Data on minimum optical phonon frequency, Debye temperature and volume per atom for crystals that contain lithium

Using VASP with PBEsol, we calculated the minimum optical phonon frequency, Debye temperature and volume per atom of 14 crystals that contain lithium, and the results are collected in the table.

```
crystal,structure,min. optical phonon at Γ (cm⁻¹),elastic Debye temperature (K),volume per atom (Å³)
Li3NbTe3Se,R3m,27.32,106.15,33.0
LiIn3Sb2Te2,P-4m2,33.10,171.32,33.5
Li2Ag2TeSe,P4mm,58.63,200.72,19.7
Li2Ag,P6/mmm,-75.44,248.71,15.6
Li4Br3Cl,Pm-3m,28.95,303.17,19.0
LiSbS2,P-3m1,75.09,308.01,20.0
Li4AsH,I4_1/a,65.88,320.14,14.8
LiPt3,Cu3Au type,120.26,326.24,14.0
LiIr,WC type,193.78,326.24,13.1
LiInS2,R-3m,147.28,365.93,18.3
LiInSi,half-Heusler,248.58,387.40,19.8
Li2AlRh,F-43m,235.23,418.70,13.1
LiCu2Si,Heusler,139.31,477.40,11.5
NaLi2P,Heusler,191.52,533.11,14.9
```

Among all entries, NaLi2P shows the highest Debye temperature (533.11 K) and Li3NbTe3Se the lowest (106.15 K). Crystals with a higher minimum optical phonon frequency mostly have a higher Debye temperature as well, though not without exceptions. Consider LiIr and LiCu2Si. Although the minimum optical phonon frequency of LiIr is higher (193.78 cm⁻¹ against 139.31 cm⁻¹), its Debye temperature is lower: 326.24 K against 477.40 K. The comparison of LiInSi with NaLi2P runs against the tendency too: minimum optical phonon frequency is 248.58 cm⁻¹ for LiInSi and 191.52 cm⁻¹ for NaLi2P, so LiInSi has the higher minimum optical phonon frequency, but Debye temperature is 387.40 K for LiInSi and 533.11 K for NaLi2P, which makes it lower for LiInSi. The 3 crystals that contain tellurium have a mean Debye temperature of 159.40 K, the others one of 365.00 K.

In this table, a negative frequency stands for an imaginary one. Any such value shows the structure to be unstable as given.